The table lists the maximum atomic spin moment and gap between filled and empty levels of 10 point defects in crystals that contain silicon. All values were calculated with PBEsol in GPAW. The structures used here come from an earlier relaxation with r2SCAN.

| crystal | crystal structure | defect | max. spin moment of an atom (μB) | gap between filled and empty levels (eV) |
|---|---|---|---|---|
| SnSiO4 | Cmmm | 6.25% N | 0.3 | 0.929 |
| In2Si2O7 | C2/m | As-doped, cell of 44 atoms | 0.3 | 0.584 |
| SiO2 | C2 | 4.17% N | 0.3 | 0.529 |
| MgSiO3 | Cmcm | 25% Bi | 0.3 | 0.351 |
| Si3Ge3N8 | R3 | N vacancy (next to 1 Ge and 2 Si), cell of 27 atoms | 0.2 | 0.192 |
| SiC | Cm | Sb-doped, cell of 32 atoms | 0.1 | 0.125 |
| Si2GeO6 | C2 | 25% Ga | 0.1 | 0.044 |
| BeAg2SiS4 | I-4 | Sb-doped, cell of 40 atoms | 0.1 | 0.000 |
| Mg2SiSnO6 | R3 | Sb-doped, cell of 40 atoms | 0.2 | 0.000 |
| TiSiC2 | R3m | As-doped, cell of 48 atoms | 0.1 | 0.000 |

Take the 6 crystals that contain oxygen. Their gaps between filled and empty levels average 0.406 eV. The remaining crystals average 0.079 eV. Crystals with a larger gap between filled and empty levels mostly have a larger maximum atomic spin moment as well. An exception is Sb-doped SiC. Its gap between filled and empty levels of 0.125 eV is larger than the 0.000 eV of Sb-doped Mg2SiSnO6. Its maximum atomic spin moment of 0.1 μB is smaller than the 0.2 μB of Sb-doped Mg2SiSnO6.